**Crystals of space group Cm: minimum direct gap, Debye temperature and Young's modulus**

This table gives calculated values of the minimum direct gap, Debye temperature and Young's modulus for 10 crystals of space group Cm, with every calculation done in VASP at the PBEsol level.

\begin{tabular}{lrrr}
\hline
crystal & minimum direct gap (eV) & elastic Debye temperature (K) & Young's modulus (GPa) \\
\hline
Li2HgSiTe3S & 0.7 & 171.3 & 32 \\
KPH2SeO3 & 3.9 & 305.8 & 36 \\
RbPTeH2O3 & 2.9 & 243.6 & 32 \\
Ga2InAsP2 & 0.8 & 345.7 & 105 \\
Mg3ZnCd2Te6 & 1.3 & 178.4 & 37 \\
Ag2HgSiTe3S & 0.3 & 149.2 & 31 \\
LuGaO3 & 2.7 & 249.2 & 55 \\
KPTeH2O3 & 3.0 & 267.4 & 33 \\
MgZn3Se4 & 1.4 & 255.9 & 61 \\
ScAl2GaN4 & 3.2 & 651.9 & 207 \\
\hline
\end{tabular}

In most cases, the crystals with a larger minimum direct gap are also the ones whose Debye temperature is higher, so the two properties tend to rise together. One exception can be seen when comparing RbPTeH2O3 with Ga2InAsP2. Although RbPTeH2O3 has the larger minimum direct gap (2.9 eV against 0.8 eV), its Debye temperature of 243.6 K is lower than that of Ga2InAsP2, which is 345.7 K.